## Results for crystals of four elements: volume per atom and band gap

r2SCAN+D4 calculations in the unnamed code gave the volume per atom and band gap listed here for 8 crystals of four elements. Unlike the other columns, the mean atomic mass followed directly from the formula.

```
crystal      structure  mean atomic mass (u)  volume per atom (Å³)  band gap (eV)
CdHgTeS            R3m                118.16                 30.06          0.000
Al2Ga3BiAs4        R3m                 77.18                 24.22          0.000
Ba4Cu2S3O3          Cm                 68.38                 21.63          0.251
Cd8TeSe3S4          Pm                 87.00                 27.46          0.659
Ga5AsP3N          Imm2                 53.05                 18.41          0.898
H4C9N2O           C2/m                  9.76                  9.64          1.730
Zn3Cd2SeS4       I-4m2                 62.82                 22.08          1.797
H2C4SN          P2_1/c                 12.02                 11.59          3.099
```

Where the mean atomic mass was higher, the band gap was mostly smaller. Cd8TeSe3S4 and Al2Ga3BiAs4 did not fit the tendency. Cd8TeSe3S4 had the higher mean atomic mass, 87.00 u against 77.18 u, and still the larger band gap, 0.659 eV against 0.000 eV. The 3 crystals that contain nitrogen had a mean band gap of 1.909 eV, the others one of 0.541 eV.

Some of the crystals considered exist only on paper, and calculations of this kind do not show which of them can be made.